## Maximum atomic spin moment and change in volume per atom of point defects in crystals that contain indium

For 8 point defects in crystals that contain indium, we calculated the maximum atomic spin moment and change in volume per atom with HSE06, using the unnamed plane-wave code, and collect the results here.

| crystal | crystal structure | defect | max. spin moment of an atom (μB) | change in volume (%) |
|---|---|---|---|---|
| In | I4/mmm | 12.5% Gd | 7.2 | -2.09 |
| InCuSe2 | I-42d | Ru-doped, cell of 32 atoms | 0.9 | -2.00 |
| In2Si2O7 | C2/m | Mn-doped, cell of 33 atoms | 3.5 | -1.75 |
| InAs | zinc blende | 12.5% Nb | 1.4 | -1.17 |
| CuInS2 | I-42d | W-doped, cell of 40 atoms | 0.6 | -1.01 |
| In2O3 | R-3c | 6.25% Li | 0.6 | 0.07 |
| In4CuAg3Te8 | P-4 | Zr-doped, cell of 32 atoms | 0.6 | 0.20 |
| Na3InP2O8 | C2/m | Ge-doped, cell of 56 atoms | 0.8 | 1.58 |

As the change in volume per atom rises, the maximum atomic spin moment mostly drops, though not in every case. Despite a change in volume per atom of 1.58 %, larger than the -1.01 % of W-doped CuInS2, Ge-doped Na3InP2O8 has a maximum atomic spin moment of 0.8 μB, which is larger than the 0.6 μB of W-doped CuInS2. Of all entries, Ge-doped Na3InP2O8 has the largest change in volume per atom, at 1.58 %, and In with 12.5% Gd the smallest, at -2.09 %.